# Table of effective hole masses for crystals of space group P3m1

The effective hole masses of 8 crystals of space group P3m1 are listed below. They were computed with FLEUR MaX-R8.1, using PBEsol. The column with the mean atomic mass is not a computed result. It is derived from the formula.

| crystal | hole mass (mₑ) | mean atomic mass (u) |
|---|---|---|
| ZnCdTe2 | 0.18 | 108.2 |
| SrGaGeH | 0.21 | 57.7 |
| Al3SbAs2 | 0.23 | 58.8 |
| Al3As2P | 0.27 | 43.6 |
| ZnBeTeSe | 0.32 | 70.2 |
| TiSiC2 | 0.33 | 25.0 |
| Al2AsP | 0.33 | 40.0 |
| MgZnSeS | 0.35 | 50.2 |

Of all crystals in the table, MgZnSeS has the largest effective hole mass, at 0.35 mₑ. The smallest effective hole mass belongs to ZnCdTe2, at 0.18 mₑ. In most cases, a higher mean atomic mass goes with a smaller effective hole mass. ZnBeTeSe does not fit the pattern when set beside SrGaGeH. Its mean atomic mass is higher (70.2 u against 57.7 u). Its effective hole mass is larger (0.32 mₑ against 0.21 mₑ).